This table covers 11 point defects in crystals that contain silicon. Listed are change in volume per atom and distance to the site's neighbours, calculated at the MACE-MPA-0 level with MACE 0.3.16.

| crystal | crystal structure | defect | change in volume (%) | mean distance to neighbours (Å) |
|---|---|---|---|---|
| Ni2PtIrSi4 | Pm | Al-doped, cell of 32 atoms | 1.4 | 2.67 |
| RuSi | P2_13 | Fe-doped, cell of 32 atoms | -0.8 | 2.66 |
| LaRu3Si2 | P6/mmm | 16.7% Ga | 1.0 | 2.60 |
| Si | C2/m | Sn-doped, cell of 32 atoms | 2.1 | 2.58 |
| Ti3Co3SiGe2 | P-62m | 25% As | -0.5 | 2.54 |
| FeSi | P2_13 | 6.25% P | -0.8 | 2.52 |
| NiSi | Pnma | 25% Ge | 3.2 | 2.49 |
| Ti6AlSiC4 | P-6m2 | B-doped, cell of 48 atoms | 0.7 | 2.19 |
| SiC | wurtzite | Ga-doped, cell of 36 atoms | 1.0 | 2.02 |
| ZrSiO4 | I4_1/amd | S-doped, cell of 48 atoms | 2.2 | 2.01 |
| MgSiO3 | R-3 | Al-doped, cell of 40 atoms | -1.0 | 1.98 |

The largest change in volume per atom in the table belongs to NiSi with 25% Ge at 3.2 %, the smallest to Al-doped MgSiO3 at -1.0 %. No clear link between distance to the site's neighbours and change in volume per atom appears in these data. A similar distance to the site's neighbours does not mean a similar change in volume per atom: Al-doped Ni2PtIrSi4 and Fe-doped RuSi have 2.67 Å and 2.66 Å, but 1.4 % and -0.8 %.